### Films with (010) faces compared by ionisation energy, surface energy and minimum direct gap

Here we collect 8 films with (010) faces and list their ionisation energy, surface energy and minimum direct gap. All values were calculated with PBEsol, using GPAW.

| crystal | crystal structure | film | ionisation energy (eV) | surface energy (J/m²) | minimum direct gap (eV) |
|---|---|---|---|---|---|
| TlBiCl4(010) | Cmmm | 15.2 Å | 6.3 | 0.03 | 1.7 |
| CsPbI3(010) | Pnma | 4.8 Å | 6.0 | 0.13 | 3.1 |
| Ag2Se(010) | Cmcm | 3.9 Å | 5.2 | 0.19 | 2.0 |
| Ca2Ge2Te3Se3(010) | Cm | 4.8 Å | 5.0 | 0.25 | 1.3 |
| Ge3Sn2Te3S2(010) | Cm | 6.2 Å | 4.5 | 0.44 | 0.5 |
| Al3SbAs2(010) | Imm2 | 12.4 Å | 4.9 | 0.80 | 1.0 |
| ZrHfS4(010) | P2_1/m | 7.5 Å | 5.6 | 0.85 | 1.2 |
| SrCa3O4(010) | C2/m | 5.2 Å | 3.2 | 1.61 | 1.4 |

As a rule, the crystals with a higher surface energy have a lower ionisation energy, though the rule is not strict. A counterexample is ZrHfS4(010), which has a higher surface energy than Ca2Ge2Te3Se3(010) (0.85 J/m² against 0.25 J/m²) and still an ionisation energy that is higher (5.6 eV against 5.0 eV).